# Crystals that contain titanium: density, effective electron mass and volume per atom

For 12 crystals that contain titanium we calculated the density, effective electron mass and volume per atom with PBEsol in Quantum ESPRESSO 7.5, and the table collects those values. The mean atomic mass is set by the formula alone, and the calculations don't enter into it.

```
crystal              density (g/cm³)  mean atomic mass (u)  electron mass (mₑ)  volume per atom (Å³)
Ba2TiSnO6 (P4mm)                 6.6                 53.72                 0.5                  13.5
La3Ti2N3O4 (I-4m2)               6.6                 51.54                 0.4                  13.1
Y2Ti4AgAuO12 (Pm)                6.2                 43.31                 6.0                  11.5
Ba3ZrTi2O9 (P-3m1)               6.2                 49.53                 0.6                  13.2
BaSrZrTiO6 (P4_2/m)              5.8                 46.00                 0.6                  13.2
BaSrZrTiO6 (F-43m)               5.8                 46.00                 0.6                  13.2
BaSrTi2O6 (Cm)                   5.6                 41.67                 0.8                  12.3
BaMgZrTiO6 (F-43m)               5.1                 39.67                 0.3                  12.9
MgTiAlInN4 (P3m1)                4.7                 33.75                 0.8                  12.0
Ti2N2O (Cmc2_1)                  2.9                 27.95                 0.9                  16.2
TiGeO4 (F-43m)                   2.3                 30.75                 4.3                  22.5
TiSi2GeO8 (P3m1)                 2.2                 25.39                 4.2                  19.5
```

For the density, the 6 crystals that contain barium give a mean of 5.8 g/cm³, and all the others a mean of 4.2 g/cm³. Now compare mean atomic mass with density: crystals with a higher mean atomic mass mostly have a higher density too. If you compare BaSrZrTiO6 (P4_2/m) with Y2Ti4AgAuO12, it goes against the trend. BaSrZrTiO6 (P4_2/m) has the higher mean atomic mass (46.00 u against 43.31 u), and still its density (5.8 g/cm³) is lower than that of Y2Ti4AgAuO12 (6.2 g/cm³). For BaSrZrTiO6 (P4_2/m), the atoms are heavier than for Y2Ti4AgAuO12, yet the density is lower. Since density is mean atomic mass over volume per atom, the larger volume per atom of BaSrZrTiO6 (P4_2/m) (13.2 Å³ compared with 11.5 Å³) accounts for this.